This entry collects the defect formation energy and maximum shift of a host atom of 8 fluorine interstitials in crystals that contain germanium. All values come from SevenNet-0 calculations run in SevenNet.

| crystal | crystal structure | defect | defect formation energy (eV) | max. shift of a host atom (Å) |
|---|---|---|---|---|
| Ge | P6_3/mmc | F interstitial, cell of 49 atoms | −2.0 | 0.0 |
| Ge2Sn | P3m1 | F interstitial, cell of 25 atoms | −2.0 | 0.0 |
| Ge3Sn | P6_3mc | F interstitial, cell of 33 atoms | −2.4 | 0.1 |
| Si2Ge | P-3m1 | F interstitial, cell of 25 atoms | −1.8 | 0.2 |
| ZnGeAsP | R3m | F interstitial, cell of 29 atoms | −1.3 | 0.2 |
| Si3Ge | R3m | F interstitial, cell of 29 atoms | −1.9 | 0.6 |
| GeO2 | P4_2/mnm | F interstitial, cell of 25 atoms | 2.7 | 0.7 |
| Mg2SiGeO6 | Cm | F interstitial, cell of 31 atoms | 0.1 | 1.2 |

A mean maximum shift of a host atom of 0.7 Å is found for the 3 crystals that contain silicon, compared with 0.2 Å for all other entries. The defect formation energy and the maximum shift of a host atom move largely in step, and a larger maximum shift of a host atom is found mostly among the crystals whose defect formation energy is higher. Among the crystals that break the pattern are the F interstitial in Ge and the F interstitial in Ge3Sn, where a higher defect formation energy for the F interstitial in Ge (−2.0 eV against −2.4 eV) goes with a smaller maximum shift of a host atom (0.0 Å against 0.1 Å).